## Crystals that contain arsenic compared by Debye temperature, Poisson's ratio and Young's modulus

We calculated the Debye temperature, Poisson's ratio and Young's modulus of 11 crystals that contain arsenic with PET-OMat-S, running the calculations in UPET. The table gathers the results.

```
crystal              elastic Debye temperature (K)  Poisson's ratio  Young's modulus (GPa)
Nb4AsP3 (Pmm2)                              500.60            0.261                    253
Al6Sb3AsP2 (Cm)                             335.55            0.269                     82
Al4SbAs2P (Cmmm)                            335.04            0.315                     85
Ga3SbAs2 (P3m1)                             282.44            0.240                     81
Ga2AgAsSeS (C222_1)                         253.89            0.308                     63
AlIn5As6 (Pmm2)                             251.69            0.270                     70
GaIn4Sb2As3 (Cm)                            222.39            0.275                     61
ZnCdAs4 (F222)                              219.08            0.273                     51
Ba4MgZnAs4 (I222)                           199.95            0.287                     46
Na4HgAs2 (R-3m)                             192.26            0.267                     29
TiInAs2 (P3m1)                              144.67            0.429                     23
```

Sort the rows by Debye temperature and the Young's modulus mostly climbs along with it, so a higher Debye temperature usually means a higher Young's modulus. The trend breaks for Al6Sb3AsP2 and Al4SbAs2P: Al6Sb3AsP2 has a higher Debye temperature (335.55 K, against 335.04 K for Al4SbAs2P), but the Young's modulus of Al6Sb3AsP2 is lower, at 82 GPa against 85 GPa. Of all the crystals listed, Nb4AsP3 has the highest Debye temperature and TiInAs2 the lowest Debye temperature, with 500.60 K and 144.67 K. The 3 crystals that contain phosphorus have a mean Debye temperature of 390.40 K. For the others the mean is 220.80 K.